# Table of densities of states near the Fermi level, crystals that contain oxygen

The table below lists densities of states near the Fermi level for 8 crystals that contain oxygen, calculated with PBEsol+D3(BJ) in GPAW 26.7.0. Before these calculations, all crystal structures were relaxed with PBEsol. Mean atomic mass is fixed by composition and is listed for reference, not as a result.

| crystal | structure | mean atomic mass (u) | DOS within 0.2 eV of the Fermi level (states/eV per atom) |
|---|---|---|---|
| Ga2CO | P3m1 | 41.9 | 0.120 |
| GaCuSO | P3m1 | 45.3 | 0.311 |
| CdCu2SnO4 | P-3m1 | 52.8 | 0.550 |
| InCuO | Cmme | 64.8 | 0.114 |
| GaAuO2 | P6_3/mmc | 74.7 | 0.095 |
| In2O | Pn-3m | 81.9 | 0.527 |
| InHgO | Cmme | 110.5 | 0.343 |
| Bi2TeO2 | I4/mmm | 115.5 | 0.042 |

Knowing the mean atomic mass of a crystal here tells you little about its density of states near the Fermi level. The highest density of states near the Fermi level in the table belongs to CdCu2SnO4 (0.550 states/eV per atom), the lowest to Bi2TeO2 (0.042 states/eV per atom).